Table of lattice parameter b, density and lattice parameter a for crystals of space group Pna2_1 that contain oxygen

Below are 6 crystals of space group Pna2_1 that contain oxygen. For each one, UPET calculations at the PET-OMat-S level give the lattice parameter b, density and lattice parameter a shown.

```
crystal  b (Å)  density (g/cm³)   a (Å)
SiO2      7.13            2.143  5.1422
NaAlO2    7.04            2.673  5.4685
Al2O3     8.40            3.659  4.8903
LiGaO2    6.44            4.041  5.4648
GaCuO2    6.59            5.576  5.4727
CdTiO3    5.36            6.016  5.4916
```

Sort the table by lattice parameter a, and the lattice parameter b mostly decreases along it. NaAlO2 does not fit this tendency: its lattice parameter a is larger than that of LiGaO2 (5.4685 Å against 5.4648 Å), yet its lattice parameter b is larger, 7.04 Å against 6.44 Å. Of all entries, Al2O3 shows the largest lattice parameter b (8.40 Å) and CdTiO3 the smallest (5.36 Å). With lattice parameters a of 5.4685 Å and 5.4916 Å, NaAlO2 and CdTiO3 are close in lattice parameter a, yet their lattice parameters b (7.04 Å against 5.36 Å) are clearly apart.